# Crystals that contain niobium: density and volume per atom

The table below lists the density and volume per atom of 9 crystals that contain niobium, calculated with PET-OMat-S in UPET 0.3.1. Unlike the other columns, the mean atomic mass comes from the formula alone and not from the calculations.

| crystal | structure | density (g/cm³) | mean atomic mass (u) | volume per atom (Å³) |
|---|---|---|---|---|
| Nb2Pd3Se8 | Pbam | 5.943 | 87.4 | 24.435 |
| NbCrMo4N6 | P3m1 | 8.484 | 51.1 | 9.995 |
| NbW7 | P-4m2 | 17.174 | 172.5 | 16.676 |
| Nb3VSe6 | P6_322 | 6.527 | 80.3 | 20.440 |
| Nb3Rh | Pm-3n | 9.153 | 95.4 | 17.309 |
| NbCrC2 | P4/mmm | 6.776 | 42.2 | 10.349 |
| HfNbAl6 | C2/m | 5.408 | 54.2 | 16.631 |
| Nb3CS2 | P-3m1 | 6.656 | 59.1 | 14.755 |
| HfNb2CN2 | C2/m | 9.742 | 67.4 | 11.487 |

There is a broad tendency for the mean atomic mass to follow the volume per atom, so that a larger volume per atom mostly comes with a higher mean atomic mass. Compare Nb2Pd3Se8 with NbW7. The former has the larger volume per atom, 24.435 Å³ against 16.676 Å³, but its mean atomic mass is lower, 87.4 u against 172.5 u. HfNbAl6 and HfNb2CN2 likewise run against the tendency, since HfNbAl6 combines the larger volume per atom of the two, 16.631 Å³ versus 11.487 Å³, with a mean atomic mass of 54.2 u that is lower than the 67.4 u found for HfNb2CN2. Taking only the 3 crystals that contain carbon, the volume per atom averages 12.197 Å³, whereas the others average 17.581 Å³. The crystals NbW7 and HfNbAl6 have nearly the same volume per atom, 16.676 Å³ and 16.631 Å³, but their mean atomic mass differs clearly, at 172.5 u and 54.2 u.